**Table of density and volume per atom: crystals of four elements**

For this sheet I ran PBEsol calculations in GPAW on 10 crystals of four elements. The table gives the resulting density and volume per atom. I obtained the mean atomic mass from the formula of each crystal, not from the calculations.

```
crystal              mean atomic mass (u)  density (g/cm³)  volume per atom (Å³)
Rb2TlWF6 (Fm-3m)                     67.3            5.575                20.048
Zn4Te2SeS (C2/m)                     78.5            6.601                19.739
Al9AgIrRu (P4mm)                     53.7            5.978                14.907
TiWSeS (P3m1)                        85.7            9.394                15.146
MnIn2AgS4 (I-42m)                    65.1            4.606                23.467
NiPd2PtSi2 (P-4m2)                   87.1            9.966                14.518
Rb2Zn3GeAs4 (C222)                   73.9            5.099                24.078
Mg2Zn2SeS3 (Amm2)                    44.3            3.400                21.643
Nb4Zn3Al6Si3 (Pmm2)                  50.9            5.628                15.010
Lu2Co3Ru3B4 (Cmmm)                   72.8           10.417                11.599
```

The volume per atom ranges from 11.599 Å³ for Lu2Co3Ru3B4 up to 24.078 Å³ for Rb2Zn3GeAs4. Crystals with a higher density mostly have a smaller volume per atom. I note an exception in Zn4Te2SeS and Nb4Zn3Al6Si3: Zn4Te2SeS has the higher density (6.601 g/cm³, against 5.628 g/cm³ for Nb4Zn3Al6Si3), while its volume per atom of 19.739 Å³ is larger than the 15.010 Å³ of Nb4Zn3Al6Si3. Heavier atoms make Zn4Te2SeS the denser crystal, even with its larger volume per atom: the mean atomic mass is 78.5 u for Zn4Te2SeS and 50.9 u for Nb4Zn3Al6Si3.